Calculations with PBE in VASP 6.6.1 provided the volume per atom and net spin moment per atom of 8 crystals that contain bismuth, which are presented in the following table. The column for mean atomic mass is derived from the chemical formulae rather than from the calculations.

\begin{tabular}{lrrr}
\hline
crystal & volume per atom (Å³) & net moment per atom (μB) & mean atomic mass (u) \\
\hline
MnBiO3 (R3m) & 13.0 & 0.800 & 62.4 \\
Sc2RuBiO6 (R3) & 12.8 & 0.100 & 49.6 \\
Ni5BiAs (Fd-3m) & 13.9 & 0.000 & 82.5 \\
LaRuBi2O6 (R3) & 15.5 & 0.100 & 75.4 \\
RuBiO3 (R3m) & 13.4 & 0.181 & 71.6 \\
NiPdBi2 (Amm2) & 20.7 & 0.000 & 145.8 \\
LuFeBiO (P4/nmm) & 18.8 & 0.668 & 113.9 \\
MnRhBiAs (P3m1) & 20.0 & 1.015 & 110.4 \\
\hline
\end{tabular}

A positive relation between volume per atom and mean atomic mass is apparent. Crystals whose volume per atom is larger generally have a higher mean atomic mass, though not in every case. One departure from the trend concerns LaRuBi2O6 and Ni5BiAs. With 15.5 Å³ against 13.9 Å³, LaRuBi2O6 has the larger volume per atom, but its mean atomic mass (75.4 u) is lower than that of Ni5BiAs (82.5 u). The 5 crystals that contain oxygen have a mean volume per atom of 14.7 Å³, compared with 18.2 Å³ for the remaining ones. Of all entries, NiPdBi2 has the largest volume per atom and Sc2RuBiO6 the smallest volume per atom, at 20.7 Å³ and 12.8 Å³ respectively.